Point defects in crystals that contain gallium: distance to the site's neighbours and maximum gap near the Fermi level

Below are the distance to the site's neighbours and maximum gap near the Fermi level for 10 point defects in crystals that contain gallium, calculated with PBE as implemented in VASP 6.6.1.

| crystal | crystal structure | defect | mean distance to neighbours (Å) | max. gap near the Fermi level (eV) |
|---|---|---|---|---|
| GaPO4 | I-4 | As-doped, cell of 30 atoms | 1.7153 | 4.118 |
| AlGa3O6 | R3 | Si-doped, cell of 40 atoms | 1.8433 | 2.707 |
| AlGaO3 | C2/m | 25% Mg | 1.9405 | 2.967 |
| Al3Ga2InN6 | Cm | 16.7% Ge | 1.9453 | 1.668 |
| GaAlN2 | Pm | 12.5% C | 1.9963 | 1.465 |
| GaP | wurtzite | O-doped, cell of 36 atoms | 2.1667 | 0.272 |
| AlGa2N3 | R3 | 8.33% S | 2.3165 | 2.064 |
| GaBP2 | R3m | 14.3% Zn, +1.6% biaxial strain in the (0001) plane | 2.3760 | 0.911 |
| GaAlP2 | Cm | 12.5% Zn | 2.3772 | 1.410 |
| GaInAsP | R3m | 25% Zn | 2.4291 | 0.327 |

As-doped GaPO4 has the largest maximum gap near the Fermi level in the table at 4.118 eV, while O-doped GaP has the smallest at 0.272 eV. As a rough rule in this table, the distance to the site's neighbours is smaller for crystals whose maximum gap near the Fermi level is larger, although not every pair follows it. This does not hold for GaAlP2 with 12.5% Zn and O-doped GaP: the maximum gap near the Fermi level of GaAlP2 with 12.5% Zn is larger (1.410 eV compared with 0.272 eV), but its distance to the site's neighbours is larger, 2.3772 Å against 2.1667 Å. A further case that does not fit is AlGa2N3 with 8.33% S compared with GaAlN2 with 12.5% C: even with the larger maximum gap near the Fermi level of the two, 2.064 eV against 1.465 eV, AlGa2N3 with 8.33% S shows a larger distance to the site's neighbours of 2.3165 Å, while GaAlN2 with 12.5% C sits at 1.9963 Å.